# Crystals that contain gallium compared by formation energy and density of states near the Fermi level

For 9 crystals that contain gallium, the formation energy and density of states near the Fermi level shown below come from calculations with r2SCAN, run in VASP. Unlike the other columns, the mean atomic mass needs no calculation, since the formula alone fixes it.

| crystal | structure | mean atomic mass (u) | formation energy (eV/atom) | DOS within 0.2 eV of the Fermi level (states/eV per atom) |
|---|---|---|---|---|
| GaInBi2 | R-3m | 150.6 | 0.095 | 0.6 |
| Ga8AuSb | C222 | 87.7 | 0.014 | 0.3 |
| Ga5Sb4N | Imm2 | 85.0 | −0.101 | 0.1 |
| Ga2InAsN2 | Cm | 59.5 | −0.271 | 0.0 |
| Ga2AsN | Pmn2_1 | 57.1 | −0.329 | 0.0 |
| GaIn2Te2Se | P3m1 | 105.6 | −0.372 | 0.4 |
| Ga2GeS4 | I-4m2 | 48.6 | −0.384 | 0.2 |
| GaInS2 | P4/mmm | 62.2 | −0.470 | 0.3 |
| BaGa2H2 | P-3m1 | 55.8 | −0.555 | 0.0 |

On average, the density of states near the Fermi level comes to 0.0 states/eV per atom for the 3 crystals that contain nitrogen, and to 0.3 states/eV per atom for the rest. Where the density of states near the Fermi level is higher, the mean atomic mass is mostly higher too. The tendency has exceptions, among them Ga2GeS4 and Ga2InAsN2. Although the density of states near the Fermi level of Ga2GeS4 is higher, at 0.2 states/eV per atom against 0.0 states/eV per atom, its mean atomic mass is lower: 48.6 u against 59.5 u.